# Crystals that contain tungsten, with minimum direct gaps

We calculated the minimum direct gaps of 8 crystals that contain tungsten with PBE0@PBE, using GPAW. The table collects the results. The geometries come from an earlier relaxation with PBE+D3(BJ), not from the method used for the values. The mean atomic mass is read off the formula. It is not an output of the calculations.

```
crystal         minimum direct gap (eV)  mean atomic mass (u)
WTeSe (P6_3mc)                     2.48                130.14
W4Se5S3 (Cm)                       2.42                102.20
W2Se3S (P2/m)                      2.29                106.11
WSeS (C2/m)                        2.53                 98.29
W4TeSe7 (P3m1)                     2.46                117.98
WTeSe (R3m)                        2.59                130.14
WMo3S8 (P-6m2)                     2.94                 60.68
WMoSe4 (C2/m)                      2.34                 99.28
```

The minimum direct gap ranges from 2.29 eV for W2Se3S up to 2.94 eV for WMo3S8. The mean atomic mass and the minimum direct gap vary here without any clear connection.